**Computed values: mean nearest-neighbour distance, longitudinal speed of sound and transverse speed of sound of crystals of three elements**

The table below lists the mean nearest-neighbour distance, longitudinal speed of sound and transverse speed of sound of 11 crystals of three elements, all calculated with PBEsol in GPAW 26.7.0.

| crystal | mean nearest-neighbour distance (Å) | longitudinal speed of sound (km/s) | transverse speed of sound (km/s) |
|---|---|---|---|
| Al4As3P (P-43m) | 2.4173 | 6.2 | 3.474 |
| CuBTe2 (I-42d) | 2.3406 | 4.7 | 2.639 |
| Zn3HgTe4 (P-43m) | 2.6533 | 3.5 | 1.808 |
| NaBeBi (P6_3/mmc) | 2.7643 | 3.3 | 2.002 |
| MgSnN2 (R-3m) | 2.2229 | 7.3 | 4.447 |
| TaMoC2 (P4/mmm) | 2.1951 | 7.3 | 4.249 |
| PbAs2O6 (P-31m) | 1.9343 | 5.5 | 2.967 |
| Lu3TlC (Pm-3m) | 2.5505 | 4.1 | 2.608 |
| Sc3AlC (Pm-3m) | 2.4189 | 8.3 | 5.229 |
| Al3Co2Ir (P4/mmm) | 2.4862 | 6.4 | 3.657 |
| ScNiBi (half-Heusler) | 2.6674 | 4.5 | 2.625 |

One trend stands out: when the mean nearest-neighbour distance is larger, the longitudinal speed of sound is in most cases lower. Looking closely, Sc3AlC and PbAs2O6 do not fit the pattern. The mean nearest-neighbour distance is 2.4189 Å for Sc3AlC and 1.9343 Å for PbAs2O6, while the longitudinal speed of sound is 8.3 km/s for Sc3AlC and 5.5 km/s for PbAs2O6, so the longitudinal speed of sound of Sc3AlC is higher.